Computed substitution energy, distance to the site's neighbours and change in volume per atom for arsenic-doped crystals

Listed below are 16 arsenic-doped crystals with their substitution energy, distance to the site's neighbours and change in volume per atom, each worked out in GPAW 26.7.0 with PBEsol.

```
crystal     crystal structure                                                             defect  substitution energy (eV)  mean distance to neighbours (Å)  change in volume (%)
ZnTe                 wurtzite                                         As-doped, cell of 36 atoms                     1.093                           2.3981                  -1.5
NbGeSb                 P4/nmm                                         As-doped, cell of 24 atoms                    -0.140                           2.9882                  -1.3
Si9Ge                     I-4                                         As-doped, cell of 40 atoms                     0.368                           2.4325                  -0.3
Si7Ge                      R3                                         As-doped, cell of 32 atoms                     0.102                           2.4395                  -0.1
Si5Ge2SnC4                 R3                                         As-doped, cell of 24 atoms                    -0.294                           2.3544                   0.0
Mg2Ge            antifluorite                                         As-doped, cell of 24 atoms                    -0.487                           2.8221                   0.0
Si4Ge5Sn                 Imm2                                         As-doped, cell of 30 atoms                     0.609                           2.4555                   0.1
Co4Si3Ge                   R3                                         As-doped, cell of 32 atoms                     0.487                           2.5651                   0.1
Si4Ge3                   Imm2                                         As-doped, cell of 28 atoms                     0.456                           2.4417                   0.3
AlP                      Imm2  As-doped, −1% biaxial strain in the (110) plane, cell of 32 atoms                     0.368                           2.4251                   0.4
Cu3Ge                   P-6m2                                         As-doped, cell of 36 atoms                     0.212                           2.6682                   0.4
TaSi2                  P6_222                                         As-doped, cell of 27 atoms                     0.590                           2.8689                   0.6
MnAlCoSi                F-43m                                         As-doped, cell of 32 atoms                     1.130                           2.4290                   0.6
Ge                        R-3                                         As-doped, cell of 32 atoms                     0.213                           2.5374                   0.7
ZrSiC2                   P3m1                                         As-doped, cell of 36 atoms                    -0.614                           2.4214                   3.1
SiC                    P6_3mc                                         As-doped, cell of 48 atoms                     3.799                           2.2176                   3.1
```

In this table, the substitution energy and the distance to the site's neighbours show no clear relation to each other. Each defect is neutral, and its energy assumes that atoms are exchanged with the pure elements.